I ran PBE calculations in GPAW 26.7.0 for 10 crystals that contain zinc, and the table collects the resulting mean nearest-neighbour distance and minimum direct gap. The mean atomic mass is not a result of the calculations. I read it off the formula.

| crystal | mean nearest-neighbour distance (Å) | mean atomic mass (u) | minimum direct gap (eV) |
|---|---|---|---|
| Mg2ZnTe2S (P3m1) | 2.601 | 66.88 | 0.6 |
| Zn4Te3Se (P-4m2) | 2.611 | 90.41 | 1.0 |
| ZnCdSeS (I2_12_12_1) | 2.456 | 72.21 | 1.0 |
| ZnTe (P3m1) | 2.668 | 96.49 | 1.1 |
| CdZnS2 (R3m) | 2.408 | 60.48 | 1.3 |
| ZnGeO3 (R3c) | 1.923 | 37.20 | 1.3 |
| ZnS (zinc blende) | 2.356 | 48.72 | 2.0 |
| CaZnPt2F12 (P-1) | 1.984 | 45.22 | 2.3 |
| Mg5ZnO6 (P2/m) | 2.123 | 23.57 | 3.6 |
| Cs2ZrZn3F12 (R-3m) | 2.132 | 43.40 | 3.8 |

I see a general tendency for the mean atomic mass to be lower when the minimum direct gap is larger. It is a tendency, not a law. The tendency does not hold for ZnTe compared with Mg2ZnTe2S. Although the minimum direct gap of ZnTe is larger (1.1 eV against 0.6 eV), its mean atomic mass, 96.49 u, is higher than the 66.88 u of Mg2ZnTe2S. The largest minimum direct gap in the table belongs to Cs2ZrZn3F12, at 3.8 eV, and the smallest to Mg2ZnTe2S, at 0.6 eV.